Lattice parameter a, formation energy and lattice parameter b across crystals of space group Amm2 that contain silicon

What follows is a table of 6 crystals of space group Amm2 that contain silicon. The lattice parameter a, formation energy and lattice parameter b in it were calculated at the BEEF-vdW level with VASP. The mean atomic mass column needs no calculation at all, since the formula fixes it.

```
crystal,mean atomic mass (u),a (Å),formation energy (eV/atom),b (Å)
La2InSi,105,4.2898,-0.5467,4.697
W2SiGe3,102,4.6856,0.0425,4.690
La2SiGe,95,4.0648,-0.7566,4.614
W2Si3Ge,87,4.6001,-0.1792,4.604
La2AlSi,83,4.1285,-0.5862,4.579
La2ZnSi,93,4.2093,-0.5191,4.438
```

The largest lattice parameter b in the table belongs to La2InSi (4.697 Å). The smallest belongs to La2ZnSi (4.438 Å). Mean atomic mass and lattice parameter b broadly move in the same direction in this set: a higher mean atomic mass tends to come with a larger lattice parameter b. Compare La2ZnSi with W2Si3Ge. Although La2ZnSi has the higher mean atomic mass, 93 u against 87 u, its lattice parameter b of 4.438 Å is smaller than that of W2Si3Ge, 4.604 Å.